Crystals of space group I4/mmm that contain oxygen and their band gaps

We report the band gaps of 9 crystals of space group I4/mmm that contain oxygen. The values were obtained from SCAN calculations in VASP. The geometries come from an earlier relaxation with r2SCAN. The column for mean atomic mass is derived from the formula, not from the calculations.

| crystal | band gap (eV) | mean atomic mass (u) |
|---|---|---|
| Pb4Bi2O | 0.00 | 180 |
| Bi2SeO2 | 0.68 | 106 |
| W2S5O | 0.00 | 68 |
| La2CuO4 | 0.00 | 58 |
| Sr2MoO4 | 0.00 | 48 |
| Ca4As2O | 1.58 | 47 |
| CaZn2O3 | 1.63 | 36 |
| CaO2 | 3.58 | 24 |
| SiO2 | 6.01 | 20 |

On the whole, the mean atomic mass and the band gap move in opposite directions, with a higher mean atomic mass mostly matching a smaller band gap. Bi2SeO2 and Sr2MoO4 run against this tendency. Bi2SeO2 has the higher mean atomic mass of the two (106 u against 48 u), yet its band gap is larger (0.68 eV against 0.00 eV).